Listed below are 13 point defects in crystals that contain platinum with their density of states near the Fermi level, defect formation energy and maximum shift of a host atom, all calculated with PBE+D3(BJ) using the unnamed code.

```
crystal,crystal structure,defect,DOS within 0.4 eV of the Fermi level (states/eV per atom),defect formation energy (eV),max. shift of a host atom (Å)
Pt5Se8S2,P-3m1,"Se-on-S antisite, cell of 45 atoms",0.25,0.1,0.05
Pt2TeSe2S,P3m1,"S-on-Se antisite (site 1 of 2), cell of 24 atoms",0.30,0.0,0.08
PtSeS,P3m1,"S vacancy (site 4 of 4), cell of 35 atoms",0.28,2.1,0.12
Pt3Se4S2,P-3m1,"Pt-on-Se antisite (site 2 of 2), cell of 36 atoms",0.21,1.0,0.15
NbPtSe3S,P3m1,"Nb vacancy, cell of 23 atoms",0.36,3.6,0.19
TiPtSe4,P-3m1,"Ti vacancy, cell of 35 atoms",0.40,5.4,0.23
PtSnTe4,P2/m,"Sn vacancy, cell of 23 atoms",0.44,1.4,0.23
PtTeS,P-3m1,"S-on-Pt antisite (next to 6 S), cell of 24 atoms",0.37,1.6,0.40
PtTe2,CdI2 type,"H interstitial, cell of 28 atoms",0.39,0.9,0.42
Pt3SnSe7S,Pm,"Pt vacancy (next to 2 S and 4 Se), cell of 23 atoms",0.33,3.0,0.53
PtSnSe3S,P3m1,"S vacancy, cell of 23 atoms",0.20,1.7,0.72
TiPt3Se7S,Pm,"Ti-on-Se antisite (site 7 of 7), cell of 24 atoms",0.30,0.9,0.74
Pt2Se3S,P-3m1,"S interstitial, cell of 37 atoms",0.24,1.5,1.17
```

Of all entries, the Sn vacancy in PtSnTe4 has the highest density of states near the Fermi level (0.44 states/eV per atom) and the S vacancy in PtSnSe3S the lowest density of states near the Fermi level (0.20 states/eV per atom). Sorting by the defect formation energy gives no clear order in the density of states near the Fermi level. For the 10 crystals that contain sulfur, the mean density of states near the Fermi level is 0.28 states/eV per atom, against 0.41 states/eV per atom for the rest.

The defects considered here are neutral. Defect energies are given for exchange of atoms with the pure elements.